The effective electron mass and effective hole mass of 6 crystals that contain antimony were computed in PySCF at the WC level and are listed here. Structures come from a prior relaxation with PBEsol. Of the quantities shown, the mean atomic mass is the one set by the formula alone.

| crystal | mean atomic mass (u) | electron mass (mₑ) | hole mass (mₑ) |
|---|---|---|---|
| InAlSb2 (P3m1) | 96.3 | 0.039 | 0.087 |
| Al4Bi2SbAs (P-4m2) | 90.3 | 0.040 | 0.083 |
| LaPtSb (half-Heusler) | 151.9 | 0.042 | 0.094 |
| Al3Sb2As (P3m1) | 66.6 | 0.100 | 0.185 |
| Al2SbAs (P-4m2) | 62.7 | 0.123 | 0.182 |
| LaNiSb (half-Heusler) | 106.5 | 0.551 | 0.270 |

The effective hole mass ranges from 0.083 mₑ for Al4Bi2SbAs to 0.270 mₑ for LaNiSb. Crystals with a larger effective hole mass mostly have a larger effective electron mass as well. The tendency fails for InAlSb2 and Al4Bi2SbAs. Although InAlSb2 has the larger effective hole mass, 0.087 mₑ against 0.083 mₑ, its effective electron mass of 0.039 mₑ is smaller than the 0.040 mₑ of Al4Bi2SbAs.